Below are the surface energy and work function for 13 films that contain carbon. I computed every value with PBEsol in the unnamed plane-wave code.

```
crystal         crystal structure    film  surface energy (J/m²)  work function (eV)
WMo4C5(010)                  Amm2   7.2 Å                   3.76                 4.3
Si2GeSnC2(100)               Imm2   6.2 Å                   1.68                 4.7
TaNbC2(11-20)               P-6m2   3.7 Å                   2.36                 4.0
LiC6(10-10)                P6/mmm   3.7 Å                   3.86                 6.3
TaVC2(110)                 P4/mmm  10.8 Å                   1.68                 3.9
Ta2WCN2(010)                 Amm2   8.8 Å                   3.58                 4.3
PaC2(001)                  I4/mmm  12.2 Å                   1.75                 4.7
Mo3P2C(10-10)                 R32   4.7 Å                   2.42                 4.4
Hf2CN(10-10)                P-3m1   8.2 Å                   2.77                 3.4
GeSn2C(100)                Pmn2_1   5.8 Å                   0.96                 4.4
TiTaC(11-20)                 P3m1   6.1 Å                   3.32                 3.4
Ta2NbC3(001)                 Immm   9.4 Å                   3.68                 4.1
Si5C3(11-20)                 P3m1   6.3 Å                   1.57                 4.7
```

The surface energy of LiC6(10-10), 3.86 J/m², is the highest surface energy here, while that of GeSn2C(100), 0.96 J/m², is the lowest surface energy. I checked whether the surface energy tracks the work function, and in this set it does not in any clear way.